Calculated change in volume per atom and distance to the site's neighbours of cobalt-doped crystals

This table lists 6 cobalt-doped crystals with their change in volume per atom and distance to the site's neighbours. All values were calculated with r2SCAN in the unnamed code.

| crystal | crystal structure | defect | change in volume (%) | mean distance to neighbours (Å) |
|---|---|---|---|---|
| InSb | zinc blende | Co-doped, cell of 32 atoms | -2.234 | 2.58 |
| Ta | bcc | Co-doped, cell of 32 atoms | -1.381 | 2.78 |
| AlRu | CsCl type | Co-doped, cell of 32 atoms | -0.780 | 2.55 |
| AlInIr6 | P4/mmm | Co-doped, cell of 32 atoms | -0.438 | 2.77 |
| ZnTe | zinc blende | Co-doped, cell of 54 atoms | -0.236 | 2.60 |
| Fe3Ge | Cu3Au type | Co-doped, cell of 32 atoms | 0.016 | 2.59 |

Knowing the distance to the site's neighbours of a crystal here says little about its change in volume per atom. The largest distance to the site's neighbours in the table belongs to Co-doped Ta, at 2.78 Å, and the smallest to Co-doped AlRu, at 2.55 Å.